# Computed values: elastic constant C11, Young's modulus and longitudinal speed of sound of crystals that contain sulfur

In this example, UPET 0.3.1 and PET-OMat-S were used to calculate the elastic constant C11, Young's modulus and longitudinal speed of sound for 13 crystals that contain sulfur, and the results are collected in the table below.

| crystal | structure | C11 (GPa) | Young's modulus (GPa) | longitudinal speed of sound (km/s) |
|---|---|---|---|---|
| Li3NbS4 | P-43m | 30.4 | 15.90 | 3.33 |
| Li2BeSnS4 | I-4 | 63.6 | 54.32 | 5.04 |
| Cd5Se4S | R3m | 70.8 | 41.93 | 3.58 |
| MgCdSeS | P3m1 | 71.1 | 44.77 | 4.24 |
| Mg4CdSe3S2 | I-4m2 | 76.0 | 45.25 | 4.64 |
| MgPb2Se2S | P-3m1 | 78.6 | 66.71 | 3.58 |
| Sn3SeS2 | P-3m1 | 84.7 | 62.32 | 3.99 |
| PtSnS4 | P-4m2 | 88.9 | 69.10 | 3.89 |
| Cd4SnSe3S2 | R-3m | 92.9 | 68.54 | 3.91 |
| Zn5TeSe2S2 | I-4m2 | 102.4 | 71.53 | 4.41 |
| Be4CdTeS4 | R3m | 133.1 | 74.32 | 5.09 |
| Ti6FeTeS | P-6 | 196.6 | 142.08 | 5.87 |
| Ni3SO6 | R3 | 312.8 | 207.76 | 7.02 |

Next, compare Young's modulus and elastic constant C11. In this table, a higher Young's modulus usually goes along with a higher elastic constant C11. Looking closely, Li2BeSnS4 and MgCdSeS do not fit the pattern. The Young's modulus is 54.32 GPa for Li2BeSnS4 and 44.77 GPa for MgCdSeS, while the elastic constant C11 is 63.6 GPa for Li2BeSnS4 and 71.1 GPa for MgCdSeS, so the elastic constant C11 of Li2BeSnS4 is lower. The highest elastic constant C11 belongs to Ni3SO6, at 312.8 GPa. At the other end sits Li3NbS4, whose elastic constant C11 of 30.4 GPa is the lowest in the table.